Table of minimum optical phonon frequency, formation energy, static permittivity and refractive index for crystals that contain nitrogen

I used the unnamed code with r2SCAN to calculate the minimum optical phonon frequency, formation energy, static permittivity and refractive index of 6 crystals that contain nitrogen. The table collects the results.

| crystal | structure | min. optical phonon at Γ (cm⁻¹) | formation energy (eV/atom) | static relative permittivity | long-wavelength refractive index |
|---|---|---|---|---|---|
| ScInN2 | Pmn2_1 | 100.12 | -0.971 | 11.75 | 2.520 |
| ZnGa2GeN4 | I-42m | 180.94 | -0.488 | 10.01 | 2.359 |
| GaAlN2 | C2/m | 160.58 | -0.791 | 28.89 | 2.422 |
| Y2ScInN4 | Cm | 109.96 | -1.475 | 55.19 | 2.872 |
| ZnGa2SiN4 | I-42m | 187.54 | -0.799 | 9.57 | 2.263 |
| ThCN | C2/m | 92.83 | -1.185 | 19.45 | 2.559 |

The formation energy ranges from -1.475 eV/atom for Y2ScInN4 to -0.488 eV/atom for ZnGa2GeN4. In most pairs of crystals, the one with the higher formation energy has the lower refractive index. The tendency does not hold for ZnGa2GeN4 and ZnGa2SiN4. The formation energy of ZnGa2GeN4 is higher (-0.488 eV/atom against -0.799 eV/atom), but its refractive index (2.359) is higher than that of ZnGa2SiN4 (2.263).